### Calculated band gaps of crystals with the wurtzite structure

The following table gives band gaps for 6 crystals with the wurtzite structure. The values were obtained from RPBE calculations performed with SIESTA 5.4.2. The structures used here are those obtained from an earlier relaxation with PBE. The mean atomic mass column follows from the formulas and is not an outcome of the calculations.

```
crystal	mean atomic mass (u)	band gap (eV)
BN	12.41	5.478
AlAs	50.95	1.853
BP	20.89	1.240
GaAs	72.32	0.344
HfN	96.25	0.000
InN	64.41	0.000
```

Crystals with a higher mean atomic mass tend to have a smaller band gap. The tendency does not hold for AlAs compared with BP. Although the mean atomic mass of AlAs is higher, 50.95 u as opposed to 20.89 u, its band gap of 1.853 eV is larger than the 1.240 eV of BP. Calculations at the RPBE level typically yield band gaps below the measured values.